Crystals of space group P4/mmm that contain nitrogen: calculated longitudinal speed of sound, elastic constant C11, elastic constant C44 and elastic constant C13

For this exercise we take 10 crystals of space group P4/mmm that contain nitrogen and tabulate their longitudinal speed of sound, elastic constant C11, elastic constant C44 and elastic constant C13, values that were calculated with PET-OMat-S using UPET.

| crystal | longitudinal speed of sound (km/s) | C11 (GPa) | C44 (GPa) | C13 (GPa) |
|---|---|---|---|---|
| ScAl2InN4 | 8.559 | 418.2 | 170 | 143.9 |
| Ti4CN3 | 9.741 | 488.4 | 163 | 135.2 |
| TiAlCN | 10.005 | 476.4 | 142 | 159.8 |
| TiVN2 | 9.259 | 483.2 | 130 | 143.7 |
| ZrVN2 | 8.001 | 410.6 | 105 | 105.9 |
| HfVN2 | 6.404 | 409.8 | 93 | 98.5 |
| Li5MoP2N | 7.226 | 129.5 | 58 | 19.2 |
| TiNb2N3 | 7.566 | 421.1 | 57 | 140.4 |
| ZrMoN2 | 6.992 | 409.9 | 46 | 130.4 |
| Li2AgN | 4.714 | 90.0 | 15 | 18.7 |

- The longitudinal speed of sound is highest for TiAlCN, at 10.005 km/s, and lowest for Li2AgN, at 4.714 km/s.
- The longitudinal speed of sound and the elastic constant C11 tend to rise together: where the longitudinal speed of sound is higher, the elastic constant C11 is usually higher too.
- A case that runs against it is ScAl2InN4, whose longitudinal speed of sound of 8.559 km/s exceeds the 7.566 km/s of TiNb2N3, while its elastic constant C11 of 418.2 GPa is lower than the value for TiNb2N3, 421.1 GPa.
- Among the crystals, 4 contain titanium. Their mean longitudinal speed of sound is 9.143 km/s, against 6.983 km/s for the others.